**Table of band gaps for crystals that contain oxygen**

I calculated the band gaps of 8 crystals that contain oxygen with PBE+D3, using Quantum ESPRESSO 7.5, and the values are collected in the table below. Before these calculations I had relaxed the crystal structures with LDA. Keep in mind that the mean atomic mass is not a computed result. It is fixed by the composition.

| crystal | structure | band gap (eV) | mean atomic mass (u) |
|---|---|---|---|
| Si2CO6 | C2 | 6.501 | 18 |
| MgSiO3 | R-3 | 6.470 | 20 |
| Mg2SiGeO6 | R3 | 5.052 | 25 |
| MgGeO3 | R-3 | 4.315 | 29 |
| Mg3Zn5O8 | Pm | 1.661 | 33 |
| ZnO | wurtzite | 0.942 | 41 |
| InCuO | Cmme | 0.000 | 65 |
| InAuO | Cmme | 0.000 | 109 |

There is a loose tendency for crystals with a larger band gap to have a lower mean atomic mass. Split by whether they contain silicon, the crystals give mean band gaps of 6.008 eV (those 3) and 1.384 eV (the rest).

Keep in mind that PBE+D3 usually gives band gaps smaller than the measured values.